The table lists the degree of spin polarisation near the Fermi level, density of states near the Fermi level and maximum atomic spin moment of 9 crystals of four elements, calculated with revPBE in GPAW 26.7.0. The geometries used here were relaxed with PBE beforehand. Mean atomic masses come from the formulas, not from the calculations.

```
crystal             degree of spin polarisation (%)  DOS within 0.2 eV of the Fermi level (states/eV per atom)  max. spin moment of an atom (μB)  mean atomic mass (u)
Li4MnCuO4 (P2/m)                                 31                                                      0.460                              3.08                 21.02
Li4FeCuO4 (P2/m)                                 28                                                      0.416                              2.08                 21.11
TiSiSnC (Pmm2)                                    1                                                      0.599                              0.70                 51.67
TiMnPb2O6 (P4/mmm)                               93                                                      0.145                              2.73                 61.32
Mn6GaPbC2 (P4/mmm)                               39                                                      0.755                              2.41                 63.06
AlCoRuSn (P4mm)                                  12                                                      0.339                              0.52                 76.42
CoNiPdRu (Pmmm)                                  18                                                      1.239                              1.87                 81.28
Mn2NiAuAs2 (R3m)                                 69                                                      0.236                              3.95                 85.90
Mn2NiAuSb2 (R3m)                                 58                                                      0.226                              3.97                101.51
```

Of all entries, Mn2NiAuSb2 has the largest maximum atomic spin moment (3.97 μB) and AlCoRuSn the smallest maximum atomic spin moment (0.52 μB). Degree of spin polarisation near the Fermi level and maximum atomic spin moment mostly rise together: a higher degree of spin polarisation near the Fermi level usually means a larger maximum atomic spin moment. Compare TiMnPb2O6 and Mn2NiAuSb2: the degree of spin polarisation near the Fermi level of TiMnPb2O6 is higher (93 % against 58 %), but its maximum atomic spin moment is smaller (2.73 μB against 3.97 μB). Averaged over the 5 crystals that contain manganese, the maximum atomic spin moment is 3.23 μB. For the others it is 1.29 μB.

Some of these crystals exist only on paper, and calculations like these cannot tell whether all of them can be made.